**Calculated minimum optical phonon frequency, formation energy and density of states near the Fermi level for crystals that contain gallium**

For 6 crystals that contain gallium I calculated the minimum optical phonon frequency, formation energy and density of states near the Fermi level with PBE+D3, using CP2K. The results are in the table.

| crystal | structure | min. optical phonon at Γ (cm⁻¹) | formation energy (eV/atom) | DOS within 0.2 eV of the Fermi level (states/eV per atom) |
|---|---|---|---|---|
| Ga2InSbP2 | P3m1 | 39 | -0.1978 | 0.1 |
| Ga2InSbN2 | P3m1 | 33 | -0.2364 | 0.2 |
| Al2Ga3Sb3N2 | Imm2 | 34 | -0.1268 | 0.2 |
| GaGeSn2 | Cm | 53 | 0.0702 | 0.5 |
| LaGa3Ag | I-4m2 | 88 | -0.5772 | 0.3 |
| GaInAsN | P3m1 | 54 | -0.1177 | 0.1 |

Of all the crystals in the table, LaGa3Ag came out with the highest minimum optical phonon frequency, 88 cm⁻¹, while Ga2InSbN2 came out with the lowest minimum optical phonon frequency, 33 cm⁻¹. In this table the minimum optical phonon frequency and the density of states near the Fermi level showed no clear relation.